Outward shift of the neighbours, defect formation energy and maximum shift of a host atom of point defects in crystals that contain tin

We calculated the outward shift of the neighbours, defect formation energy and maximum shift of a host atom of 15 point defects in crystals that contain tin with PET-OMat-S in UPET 0.3.1, and the results are listed below.

| crystal | crystal structure | defect | mean outward shift of neighbours (Å) | defect formation energy (eV) | max. shift of a host atom (Å) |
|---|---|---|---|---|---|
| Si2Ge3SnN8 | Pm | Sn-on-Si antisite (site 1 of 2), cell of 28 atoms | 0.2 | 4.1 | 0.424 |
| Si4Ge5Sn | Cm | Sn-on-Si antisite (site 4 of 4), cell of 30 atoms | 0.2 | 0.2 | 0.186 |
| ZrSn2S6 | – | S vacancy (next to 2 Sn and 1 Zr), sheet, cell of 26 atoms | 0.1 | 1.4 | 0.505 |
| Sn3N4 | P6_3/m | Sn vacancy, cell of 27 atoms | 0.1 | 8.6 | 0.701 |
| Ni3Sn2PCl | R3m | Sn vacancy (7-fold site), cell of 27 atoms | 0.1 | 1.2 | 0.159 |
| SiSnC2 | P3m1 | C vacancy (site 5 of 6), cell of 35 atoms | 0.1 | 2.2 | 0.264 |
| MnAuSn | half-Heusler | Sn-on-Mn antisite, cell of 24 atoms | 0.0 | 0.0 | 0.069 |
| Cu3Ag3Sn2 | Pm | Sn-on-Ag antisite (site 1 of 3), cell of 32 atoms | 0.0 | 0.6 | 0.359 |
| Ti2SnB | P6_3/mmc | B vacancy, cell of 31 atoms | 0.0 | 2.2 | 0.048 |
| SiGeSn2O8 | P2 | Sn vacancy (site 1 of 2), cell of 47 atoms | 0.0 | 10.3 | 0.229 |
| Ge2SnTe2Se | P3m1 | Ge vacancy (3-fold site), cell of 23 atoms | 0.0 | 0.4 | 0.394 |
| Mg6HgSn | P4/mmm | Hg-on-Sn antisite, cell of 32 atoms | 0.0 | -0.1 | 0.028 |
| Si5GeSn2 | Amm2 | Si-on-Ge antisite, cell of 32 atoms | 0.0 | 0.0 | 0.043 |
| Au5Sn | R32 | Au vacancy (next to 9 Au and 3 Sn), cell of 23 atoms | -0.1 | 0.2 | 0.102 |
| Si3Ge4Sn | R3m | Ge vacancy (site 6 of 8), cell of 47 atoms | -0.6 | 2.5 | 2.129 |

Of all the crystals in the table, the Sn vacancy in SiGeSn2O8 has the highest defect formation energy at 10.3 eV, while the Hg-on-Sn antisite in Mg6HgSn has the lowest defect formation energy at -0.1 eV. As a rule of thumb, the defect formation energy tends to be higher where the maximum shift of a host atom is larger. There are exceptions. Not every crystal fits, though. The S vacancy in ZrSn2S6 has a larger maximum shift of a host atom than the Sn vacancy in SiGeSn2O8 (0.505 Å against 0.229 Å), yet a lower defect formation energy (1.4 eV against 10.3 eV).

All defects here are neutral. Their energies refer to atoms exchanged with the pure elements.